Below are 7 point defects in crystals that contain aluminium with their change in volume per atom, distance to the site's neighbours and substitution energy, calculated with PET-OMat-S using UPET 0.3.1.

| crystal | crystal structure | defect | change in volume (%) | mean distance to neighbours (Å) | substitution energy (eV) |
|---|---|---|---|---|---|
| Al | P6_3/mmc | Pb-doped, cell of 36 atoms | 3.6 | 2.9870 | 1.515 |
| MgAlGaO4 | Imma | Na-doped, cell of 28 atoms | 2.5 | 2.1282 | 4.454 |
| Al4Te2SeS | Pm | As-doped, cell of 32 atoms | 1.3 | 2.4318 | 1.599 |
| NbAl10W | P312 | Cd-doped, cell of 48 atoms | 1.1 | 2.8742 | 1.390 |
| NaAlSi | P4/nmm | Zn-doped, +0.75% biaxial strain in the (001) plane, cell of 24 atoms | 0.3 | 2.5989 | 0.318 |
| Al5CuWMo | P4/mmm | Co-doped, cell of 32 atoms | -0.9 | 2.7623 | -0.249 |
| AlInO3 | R32 | Ge-doped, cell of 40 atoms | -1.5 | 1.9980 | 0.848 |

As a rule, a higher substitution energy comes with a larger change in volume per atom here, with some exceptions. Compare Na-doped MgAlGaO4 and Pb-doped Al. The substitution energy is 4.454 eV for Na-doped MgAlGaO4 and 1.515 eV for Pb-doped Al, so Na-doped MgAlGaO4 has the higher substitution energy. Still, its change in volume per atom of 2.5 % is smaller than the 3.6 % of Pb-doped Al. Na-doped MgAlGaO4 has the highest substitution energy in the table, at 4.454 eV. Co-doped Al5CuWMo has the lowest substitution energy, at -0.249 eV. Defect energies refer to neutral defects, with atoms exchanged with the pure elements.